### The lattice parameter b and lattice parameter a of crystals of space group Pm that contain phosphorus, as calculated

For 9 crystals of space group Pm that contain phosphorus, the lattice parameter b and lattice parameter a were calculated with PBE, using ABINIT, and are collected in the following table. The mean atomic mass is not a result of the calculations but follows directly from the formula.

| crystal | b (Å) | a (Å) | mean atomic mass (u) |
|---|---|---|---|
| Ga4Sb2AsP | 4.1903 | 5.90 | 78.54 |
| Al4Sb2AsP | 4.1834 | 5.89 | 57.17 |
| Ga10SbAsP8 | 3.9625 | 6.86 | 57.09 |
| AlGa2BP4 | 3.6970 | 6.15 | 37.64 |
| ScAlGaBP4 | 3.7043 | 5.91 | 34.55 |
| Sc2AlBP4 | 3.7925 | 5.55 | 31.45 |
| Al3GaP2N2 | 3.4948 | 5.71 | 30.08 |
| Al2GaBP2N2 | 3.3846 | 5.41 | 28.06 |
| Al3BP2N2 | 3.3795 | 5.34 | 22.71 |

The lattice parameter a and the mean atomic mass broadly rise together: the crystals with a larger lattice parameter a mostly have a higher mean atomic mass. An exception is seen with Ga10SbAsP8 and Ga4Sb2AsP: Ga10SbAsP8 has the larger lattice parameter a (6.86 Å against 5.90 Å), yet its mean atomic mass (57.09 u) is lower than that of Ga4Sb2AsP (78.54 u).